## Density, effective electron mass and minimum direct gap of crystals that contain fluorine

Each of the 9 crystals that contain fluorine in the table was calculated with SCAN in GPAW 26.7.0, and the table gives the resulting density, effective electron mass and minimum direct gap.

\begin{tabular}{lrrr}
\hline
crystal & density (g/cm³) & electron mass (mₑ) & minimum direct gap (eV) \\
\hline
InF (rock salt) & 5.5 & 0.194 & 1.1 \\
TlF (rock salt) & 8.7 & 0.283 & 2.3 \\
Na3TlF6 (Fm-3m) & 4.1 & 0.637 & 4.1 \\
CsCdF3 (cubic perovskite) & 5.6 & 0.418 & 5.3 \\
Na3InF6 (Fm-3m) & 3.4 & 0.577 & 5.7 \\
Na3YF6 (Fm-3m) & 2.9 & 0.608 & 6.0 \\
CsF (rock salt) & 4.6 & 0.411 & 6.2 \\
Na3ScF6 (Fm-3m) & 2.7 & 0.605 & 6.6 \\
CaF2 (fluorite) & 3.2 & 0.559 & 8.2 \\
\hline
\end{tabular}

As a rule, though not without exceptions, the minimum direct gap is smaller for crystals whose density is higher. A departure from this pattern is seen for CsF and Na3InF6. Their densities are 4.6 g/cm³ and 3.4 g/cm³, so CsF has the higher density, but the minimum direct gaps are 6.2 eV and 5.7 eV, so the minimum direct gap of CsF is larger. The mean density is 3.3 g/cm³ for the 4 crystals that contain sodium and 5.5 g/cm³ for all other entries. The highest density in the table belongs to TlF (8.7 g/cm³), the lowest to Na3ScF6 (2.7 g/cm³).